Crystals that contain nickel: volume per atom and net spin moment per atom

Listed here are 12 crystals that contain nickel with their volume per atom and net spin moment per atom. The values come from calculations with PBE+U, run in VASP 6.6.1.

| crystal | structure | volume per atom (Å³) | net moment per atom (μB) |
|---|---|---|---|
| Mn3NiAg2O8 | P6_3mc | 11.6 | 0.786 |
| NaNiNO4 | Pnma | 13.0 | 0.286 |
| NiHg2F6 | P4_2/mnm | 15.3 | 0.222 |
| ZnNiSi2O6 | C2/c | 11.2 | 0.200 |
| SrLa2Ni2O7 | I4/mmm | 12.8 | 0.167 |
| NiGe2Pb2O7 | P2_12_12 | 15.8 | 0.167 |
| Ca2NiO3F | P4/nmm | 12.4 | 0.143 |
| Ba3Ni2WO9 | P6_3/mmc | 13.6 | 0.133 |
| Sr2NiBiO5 | Ima2 | 16.1 | 0.000 |
| LiVNiO4 | Imma | 10.2 | 0.000 |
| NaNiSbO4 | Imma | 12.8 | 0.000 |
| Ni3AsO4F3 | R3 | 15.0 | 0.000 |

No clear relation between volume per atom and net spin moment per atom appears in this table.